We calculated the density and volume per atom of 8 crystals that contain oxygen at the vdW-DF2 level with SIESTA 5.4.2. The values are listed in the table below.

```
crystal     structure  density (g/cm³)  volume per atom (Å³)
VWO4             Cmmm             7.23                 11.44
SiO2           P6_222             2.32                 14.36
BaSrHfTiO6       Pmm2             6.31                 14.41
BaSrHf2O6       Fm-3m             7.41                 15.19
Ba2TaBiO6         R-3             7.35                 17.18
AuO2            Fd-3m             7.16                 17.70
Ba2TaBiO6        Pmm2             6.63                 19.04
KBrO3          P2_1/m             2.90                 19.11
```

For the crystals considered here, knowing the volume per atom gives little indication of the density. The density is the mean atomic mass divided by the volume per atom. With the mass in u and the volume in Å³, multiplying by 1.6605 gives the density in g/cm³. A similar volume per atom does not imply a similar density: Ba2TaBiO6 (Pmm2) and KBrO3 have a volume per atom of 19.04 Å³ and 19.11 Å³ respectively, whereas their densities are 6.63 g/cm³ and 2.90 g/cm³.